Below are 10 point defects in crystals that contain nickel. Their distance to the site's neighbours and density of states near the Fermi level were calculated using HSE06 as implemented in the unnamed code.

| crystal | crystal structure | defect | mean distance to neighbours (Å) | DOS within 0.4 eV of the Fermi level (states/eV per atom) |
|---|---|---|---|---|
| HfNi2Si2 | I4/mmm | 10% Cu | 2.305 | 0.330 |
| AlGa8Ni6 | R-3 | Ge-doped, cell of 30 atoms | 2.392 | 0.216 |
| CaNiGe | P4/nmm | Ga-doped, cell of 24 atoms | 2.435 | 0.516 |
| NiSi | P2_13 | Ge-doped, cell of 32 atoms | 2.453 | 0.253 |
| Ni2Si3 | P6_3/mmc | Pt-doped, cell of 30 atoms | 2.472 | 0.215 |
| NiPdGe | P4/nmm | 12.5% Fe | 2.593 | 0.210 |
| MgGa3Ni4 | R-3m | In-doped, cell of 32 atoms | 2.594 | 0.295 |
| Ni2Ge | P6_3/mmc | Pd-doped, cell of 36 atoms | 2.596 | 0.396 |
| TiAl2NiCu4 | Pmmm | 12.5% Ge, +1% biaxial strain in the (010) plane | 2.671 | 0.408 |
| NiCuPd4Sn2 | Pmmm | 25% Pt | 2.781 | 0.279 |

At the top end, NiCuPd4Sn2 with 25% Pt reaches a distance to the site's neighbours of 2.781 Å, and at the bottom end HfNi2Si2 with 10% Cu has 2.305 Å. The values give no clear sign that density of states near the Fermi level and distance to the site's neighbours are connected in this set. Of the crystals listed, 3 contain silicon. Their mean distance to the site's neighbours is 2.410 Å, compared with 2.580 Å for the rest.